# On the Poisson's ratio, elastic constant C33 and transverse speed of sound of crystals of three elements

The following table gives calculated values of the Poisson's ratio, elastic constant C33 and transverse speed of sound for 10 crystals of three elements. All calculations were carried out with PBEsol in VASP.

| crystal | Poisson's ratio | C33 (GPa) | transverse speed of sound (km/s) |
|---|---|---|---|
| NbSiAs (P4/nmm) | 0.2474 | 338.0 | 3.846 |
| LuAl3C3 (P6_3/mmc) | 0.1682 | 326.9 | 5.031 |
| ScCo2Si2 (I4/mmm) | 0.2627 | 300.3 | 4.196 |
| Hf2AlN (P6_3/mmc) | 0.2180 | 278.0 | 3.285 |
| LiBiO3 (R3c) | 0.2208 | 173.5 | 2.973 |
| In3P2N (P3m1) | 0.3229 | 150.5 | 2.415 |
| SnPb4Te5 (I4/mmm) | 0.2438 | 129.0 | 1.871 |
| YAgSb2 (P4/nmm) | 0.2839 | 88.4 | 2.214 |
| CaPbBi2 (P4/mmm) | 0.3921 | 59.5 | 1.085 |
| TiAg4S4 (I-42m) | 0.3895 | 56.5 | 1.598 |

The values of the Poisson's ratio spanned the range between LuAl3C3, with 0.1682, and CaPbBi2, with 0.3921. Crystals with a higher transverse speed of sound tended to have a lower Poisson's ratio. One exception was ScCo2Si2: its transverse speed of sound was higher than that of LiBiO3 (4.196 km/s against 2.973 km/s), yet its Poisson's ratio, 0.2627, was higher than the 0.2208 of LiBiO3.